This table reports calculated surface energy, mean nearest-neighbour distance and ionisation energy for 8 films with (001) faces. The calculations used r2SCAN in VASP.

| crystal | crystal structure | film | surface energy (J/m²) | mean nearest-neighbour distance (Å) | ionisation energy (eV) |
|---|---|---|---|---|---|
| KNaTe(001) | Pnma | 9.2 Å | 0.31 | 3.16 | 3.6 |
| AlGaS3(001) | C2/m | 20.3 Å | 0.73 | 2.27 | 6.8 |
| TaVO5(001) | P2_1/m | 12.4 Å | 0.72 | 1.81 | 6.1 |
| NbAlO4(001) | C2/m | 6.2 Å | 0.86 | 1.86 | 7.1 |
| CsAgCl2(001) | Cmcm | 5.5 Å | 0.17 | 2.78 | 5.7 |
| MgS(001) | rock salt | 7.8 Å | 0.51 | 2.55 | 5.8 |
| SnO2(001) | Pbcn | 7.9 Å | 1.74 | 2.02 | 7.5 |
| TaAlO4(001) | P2/c | 9.8 Å | 1.72 | 1.86 | 7.1 |

A higher ionisation energy generally goes with a higher surface energy in this set. CsAgCl2(001) and KNaTe(001) depart from this tendency. CsAgCl2(001) has the higher ionisation energy (5.7 eV against 3.6 eV), yet its surface energy (0.17 J/m²) is lower than that of KNaTe(001) (0.31 J/m²). For the 4 crystals that contain oxygen, the surface energy averages 1.26 J/m². The other crystals average 0.43 J/m². The lowest surface energy in the table is that of CsAgCl2(001) (0.17 J/m²), and the highest surface energy is that of SnO2(001) (1.74 J/m²).